Computed volume per atom, minimum optical phonon frequency, maximum zone-centre phonon frequency without LO shift and density across crystals of space group R3m

Here are calculated values for 8 crystals of space group R3m, covering volume per atom, minimum optical phonon frequency, maximum zone-centre phonon frequency without LO shift and density, obtained with PET-OMat-S using UPET 0.3.1.

```
crystal,volume per atom (Å³),min. optical phonon at Γ (cm⁻¹),"max. phonon at Γ, no LO shift (cm⁻¹)",density (g/cm³)
Si8PbC,20.0,24.51,730,3.692
ZnAlSbTe,29.9,46.84,306,4.745
ScAl2In2N5,13.6,59.02,770,4.882
B4Sb2PN,13.7,-239.13,934,5.016
CaZnIN,19.8,51.94,336,5.153
TiMoSiC,13.0,125.07,656,5.852
Ge2SnN4,11.4,122.70,808,6.655
LuScO3,13.2,116.25,607,6.720
```

Looking at the density, the extremes are LuScO3 at 6.720 g/cm³ and Si8PbC at 3.692 g/cm³. The volume per atom and the density broadly run against each other here: where the first is larger, the second is usually lower.

This does not hold for CaZnIN and ScAl2In2N5: the volume per atom of CaZnIN is larger (19.8 Å³ compared with 13.6 Å³), but its density is higher, 5.153 g/cm³ against 4.882 g/cm³. Although CaZnIN has the larger volume per atom, it is the denser of the two because its atoms are heavier on average, 61.6 u against 39.9 u for ScAl2In2N5. Since density is mean atomic mass divided by volume per atom, that difference in mass accounts for it. Where the phonon frequencies in this table come out negative, they stand for imaginary modes. That tells you the structure is not stable in this form. These results do not show whether each crystal can be made in practice, and some of them exist only on paper.